Films with (001) faces: calculated ionisation energy, electron affinity and minimum direct gap

Calculations with AM05 in SIESTA provide the ionisation energy, electron affinity and minimum direct gap of the 7 films with (001) faces compiled below. Before these calculations, all structures were relaxed with PBE.

```
crystal       crystal structure              film  ionisation energy (eV)  electron affinity (eV)  minimum direct gap (eV)
Al4GeO8(001)               C2/m             7.6 Å                    6.63                   5.095                     1.54
Zr3HfO8(001)               Immm            10.4 Å                    6.79                   4.209                     2.71
LuNbO4(001)                P2/c            10.5 Å                    7.15                   4.014                     3.14
TiO2(001)                  Pnma            13.6 Å                    6.19                   3.802                     2.60
Si(001)                    Cmcm  19.1 Å, H-capped                    4.27                   3.778                     0.56
K2SnTe3(001)               Cmce             4.4 Å                    5.17                   3.724                     1.44
Si2Ge(001)                 C2/c   6.5 Å, H-capped                    4.55                   3.421                     1.22
```

With 5.095 eV, Al4GeO8(001) shows the largest electron affinity of the crystals listed, whereas Si2Ge(001) shows the smallest electron affinity, 3.421 eV. The data show a tendency for the electron affinity to be larger in crystals whose ionisation energy is higher.

LuNbO4(001) and Al4GeO8(001) run counter to this trend. The ionisation energy is 7.15 eV for LuNbO4(001) and 6.63 eV for Al4GeO8(001), whereas the electron affinity is 4.014 eV and 5.095 eV, so that the electron affinity of LuNbO4(001) is smaller despite its higher ionisation energy. For the 4 crystals that contain oxygen, the electron affinity averages 4.280 eV. The other crystals average 3.641 eV.